For 9 films that contain indium, the surface energy and mean nearest-neighbour distance were computed with PET-OMat-S+D3(BJ) in UPET, and the results appear in the table.

| crystal | crystal structure | film | surface energy (J/m²) | mean nearest-neighbour distance (Å) |
|---|---|---|---|---|
| ScAlIn2N4(010) | Cm | 8.6 Å | 1.70 | 1.98 |
| Sc3In2N5(100) | C2/m | 4.7 Å | 3.16 | 2.07 |
| ScInN2(100) | C2/m | 14.5 Å | 2.37 | 2.21 |
| Al2InP3(100) | I-4m2 | 7.9 Å | 1.02 | 2.38 |
| Al3InAs4(010) | Cm | 4.1 Å | 0.73 | 2.44 |
| GaIn2P3(100) | I-4m2 | 8.1 Å | 0.84 | 2.45 |
| GaInAs2(11-20) | P3m1 | 6.2 Å | 0.64 | 2.51 |
| In3SbP2(11-20) | P3m1 | 8.7 Å | 0.60 | 2.60 |
| GaInSb2(11-20) | R3m | 6.8 Å | 0.58 | 2.71 |

The surface energy and the mean nearest-neighbour distance tended to move in opposite directions in this table. Not every pair followed this tendency. Sc3In2N5(100) had the higher surface energy (3.16 J/m² against 1.70 J/m² for ScAlIn2N4(010)), yet its mean nearest-neighbour distance was larger: 2.07 Å against 1.98 Å. Among these crystals, GaInSb2(11-20) had the largest mean nearest-neighbour distance, at 2.71 Å, and ScAlIn2N4(010) the smallest, at 1.98 Å.